## Memo on transverse speed of sound, heat capacity at 300 K and density of crystals that contain iodine

The transverse speed of sound, heat capacity at 300 K and density of 9 crystals that contain iodine are tabulated below. I obtained them from calculations with PBEsol, carried out in Quantum ESPRESSO.

```
crystal            transverse speed of sound (km/s)  isobaric heat capacity at 300 K (J/(K·mol of atoms))  density (g/cm³)
Na4I3Br (Pm-3m)                                1.62                                                    27             3.65
NaI (rock salt)                                1.57                                                    26             3.78
KI (rock salt)                                 1.39                                                    26             3.24
BaIF (P4/nmm)                                  1.74                                                    25             5.60
Cu3AgI4 (P-43m)                                1.45                                                    25             6.01
CuI (zinc blende)                              1.66                                                    25             6.05
LiI (zinc blende)                              1.16                                                    23             3.51
LiI (wurtzite)                                 1.15                                                    23             3.50
LiIO3 (P6_3)                                   2.40                                                    20             4.75
```

Of all entries, CuI shows the highest density (6.05 g/cm³), while KI shows the lowest density (3.24 g/cm³). Sorting the table by transverse speed of sound puts most crystals in a similar order by density, so a higher transverse speed of sound usually means a higher density. Not every crystal fits. Compared with Cu3AgI4, Na4I3Br has a higher transverse speed of sound (1.62 km/s versus 1.45 km/s) but a lower density (3.65 g/cm³ versus 6.01 g/cm³).